Change in volume per atom and distance to the site's neighbours for a set of tungsten-doped crystals that contain aluminium

For 7 tungsten-doped crystals that contain aluminium, the table gives the change in volume per atom and distance to the site's neighbours as calculated with PBEsol. The calculations were run in GPAW 26.7.0.

| crystal | crystal structure | defect | change in volume (%) | mean distance to neighbours (Å) |
|---|---|---|---|---|
| TiAl4Ag2Mo | P4/mmm | W-doped, cell of 32 atoms | 0.214 | 2.67 |
| ScTa2AlO8 | Imm2 | W-doped, cell of 36 atoms | -0.426 | 1.98 |
| TiAl6Mo | P4/mmm | W-doped, −1.2% biaxial strain in the (001) plane, cell of 32 atoms | -0.495 | 2.76 |
| TiAl | P4/mmm | W-doped, cell of 32 atoms | -0.510 | 2.79 |
| TiNbAlC | P-3m1 | W-doped, cell of 32 atoms | -0.694 | 2.09 |
| TiTaAl6 | P4/mmm | W-doped, cell of 32 atoms | -0.843 | 2.80 |
| NbAl5 | R-3c | W-doped, cell of 36 atoms | -0.965 | 2.80 |

On the whole, the change in volume per atom tends to be smaller where the distance to the site's neighbours is larger. Compare W-doped TiAl6Mo and W-doped TiNbAlC: the distance to the site's neighbours is larger for W-doped TiAl6Mo (2.76 Å, against 2.09 Å), but the change in volume per atom is larger (-0.495 %, against -0.694 %).